## Calculated mean nearest-neighbour distance and elastic constant C33 for crystals of space group P3m1

The table below lists mean nearest-neighbour distance and elastic constant C33 for 8 crystals of space group P3m1, calculated with MACE-MPA-0 in MACE.

```
crystal,mean nearest-neighbour distance (Å),C33 (GPa)
WMo7N8,2.17,855
HfTa2NbN4,2.21,486
Co7SiGe,2.37,393
Fe2Co3Ni,2.49,327
NbCrN2,1.92,256
In5Cu6Ag,2.66,86
Ga3SbAs4,2.53,75
Ge3Sn5Pb4,2.79,49
```

Ge3Sn5Pb4 has the largest mean nearest-neighbour distance here, at 2.79 Å, and NbCrN2 the smallest, at 1.92 Å. In most pairs of crystals, the one with the higher elastic constant C33 has the smaller mean nearest-neighbour distance. The tendency does not hold for HfTa2NbN4 and NbCrN2. Although HfTa2NbN4 has the higher elastic constant C33, 486 GPa compared with 256 GPa, its mean nearest-neighbour distance of 2.21 Å is larger than the 1.92 Å of NbCrN2.